Here we collect calculated minimum direct gaps for 12 crystals that contain antimony. The calculations used r2SCAN+rVV10 and were run in VASP 6.6.1. Structural relaxation was done beforehand with PBE. No calculation was needed for the mean atomic mass, since it follows from the formula.

| crystal | structure | minimum direct gap (eV) | mean atomic mass (u) |
|---|---|---|---|
| KNa2SbBr6 | P4/m | 1.0 | 69 |
| ZnSiSb2 | I-42d | 0.7 | 84 |
| Al3SbP2 | P3m1 | 1.1 | 44 |
| Li2MgSb2O7 | I4/mmm | 2.3 | 33 |
| TaSbS5 | Pm | 0.7 | 66 |
| Al5SbAs4 | R3m | 1.1 | 56 |
| TaSbO5 | P2/m | 1.7 | 55 |
| KSbP2O8 | R-3 | 3.6 | 29 |
| Li2BiSbO6 | P4/m | 0.8 | 44 |
| TaSbO5 | Pm | 2.2 | 55 |
| Al4SbAsP2 | Cm | 1.1 | 46 |
| AlGa2SbAs2 | Cm | 0.4 | 73 |

The mean atomic mass and the minimum direct gap tend to move in opposite directions here: a higher mean atomic mass usually comes with a smaller minimum direct gap. Compare Al5SbAs4 with Li2BiSbO6. Although Al5SbAs4 has the higher mean atomic mass (56 u versus 44 u), its minimum direct gap of 1.1 eV is larger than the 0.8 eV of Li2BiSbO6. The mean minimum direct gap is 2.1 eV for the 5 crystals that contain oxygen and 0.9 eV for all others. Whether all of these crystals can be made is not something these calculations show, and some of them exist only on paper.